# Results: linear thermal expansion coefficient at 300 K, refractive index and entropy at 298 K of crystals of space group R3m

Listed below are 8 crystals of space group R3m and their linear thermal expansion coefficient at 300 K, refractive index and entropy at 298 K, each computed in VASP 6.6.1 with PBEsol.

```
crystal  linear thermal expansion at 300 K (×10⁻⁶/K)  long-wavelength refractive index  entropy at 298 K (J/(K·mol of atoms))
AlBP2                                            4.0                              3.16                                  16.36
Al4AsP3                                          3.3                              2.93                                  22.59
ZnBeS2                                           6.9                              2.39                                  22.11
MgZnSe2                                          6.2                              2.45                                  34.66
YScN2                                            3.9                              2.61                                  19.17
GaAlP2                                           4.7                              3.08                                  24.09
KBrO3                                           49.3                              1.75                                  30.04
BaTiO3                                           6.7                              2.44                                  21.49
```

Of the crystals listed, AlBP2 has the highest refractive index, 3.16, and KBrO3 has the lowest refractive index, 1.75. An inverse relation between linear thermal expansion coefficient at 300 K and refractive index is observed: a larger linear thermal expansion coefficient at 300 K mostly goes with a lower refractive index. Compare AlBP2 and Al4AsP3: the linear thermal expansion coefficient at 300 K is larger for AlBP2 (4.0 ×10⁻⁶/K against 3.3 ×10⁻⁶/K), whereas the refractive index of AlBP2 is higher (3.16 against 2.93). This does not follow the tendency. GaAlP2 and YScN2 likewise depart from the tendency. The linear thermal expansion coefficient at 300 K of GaAlP2 is larger (4.7 ×10⁻⁶/K versus 3.9 ×10⁻⁶/K), but its refractive index of 3.08 is higher than the 2.61 obtained for YScN2. The mean refractive index is 3.06 among the 3 crystals that contain phosphorus and 2.33 among those that do not.